Crystals that contain oxygen: volume per atom, band gap on the k-point mesh and maximum atomic spin moment

The rows hold 10 crystals that contain oxygen. Their volume per atom, band gap on the k-point mesh and maximum atomic spin moment are calculated values, obtained with PBE+U in VASP 6.6.1. Gaps under 0.1 eV are given as zero.

```
crystal      structure  volume per atom (Å³)  gap on the k-point mesh (eV)  max. spin moment of an atom (μB)
LiVAsO4           Cmcm                 11.46                           1.1                              2.68
VNiOF5            P3_2                 13.14                           2.9                              1.84
InCoO2        P4_12_12                 15.43                           0.0                              2.64
Ca6FeCo3O12        R32                 11.34                           1.6                              4.21
V2P2O7          P2_1/c                 11.60                           3.2                              2.73
BeNi2O4         spinel                  8.80                           0.0                              1.44
Ca3VRuO7          I4mm                 12.20                           0.0                              0.97
BaSr2Co2O6      I4/mmm                 14.72                           0.9                              2.84
BaLu2Ni2O7        C2/m                 12.13                           0.0                              1.46
Na2NbNi3O8        R-3m                 12.01                           0.0                              1.51
```

The mean band gap on the k-point mesh is 1.8 eV for the 4 crystals that contain vanadium, and 0.4 eV for the rest. Where the band gap on the k-point mesh is larger, the maximum atomic spin moment is mostly larger too. Compare VNiOF5 with BaSr2Co2O6. The band gap on the k-point mesh is 2.9 eV for VNiOF5 and 0.9 eV for BaSr2Co2O6. The maximum atomic spin moment is 1.84 μB and 2.84 μB. So VNiOF5 has the larger band gap on the k-point mesh and yet the smaller maximum atomic spin moment.